Crystals of four elements and their calculated minimum optical phonon frequency, band gap and electronic permittivity

We list below the minimum optical phonon frequency, band gap and electronic permittivity of 10 crystals of four elements. None of these numbers is measured: all come from r2SCAN+D3(BJ)-ATM calculations run in the unnamed code.

| crystal | structure | min. optical phonon at Γ (cm⁻¹) | band gap (eV) | electronic relative permittivity |
|---|---|---|---|---|
| Sr2ScNbO6 | Fm-3m | -153.55 | 3.3 | 4.49 |
| AlGaAu2O4 | R-3m | 54.70 | 0.6 | 7.49 |
| SrCaTi2O6 | I-42m | -84.13 | 2.6 | 5.64 |
| CaZnC2O6 | R-3 | 130.31 | 4.8 | 2.91 |
| Sr2LaNbO6 | Fm-3m | -211.72 | 3.6 | 4.23 |
| KLaZnH6 | P3m1 | 112.38 | 1.9 | 5.95 |
| Ca2PH3O6 | P-62m | 92.99 | 2.0 | 3.00 |
| Sr2NbGaO6 | Fm-3m | -97.15 | 3.8 | 4.37 |
| TaCuAg2Te4 | P-42m | 38.73 | 1.3 | 7.30 |
| HfZn2SiO6 | R3 | 72.63 | 4.2 | 4.14 |

If we compare two crystals, the one with the higher electronic permittivity will in most cases have the smaller band gap. Sr2NbGaO6 and Ca2PH3O6 go against this. Although Sr2NbGaO6 has the higher electronic permittivity of the two (4.37 and 3.00), its band gap of 3.8 eV is larger than the 2.0 eV of Ca2PH3O6.

The table lists the phonon frequencies of the structure. Any frequency shown with a minus sign is in fact imaginary, and its presence means that this form of the structure is not stable.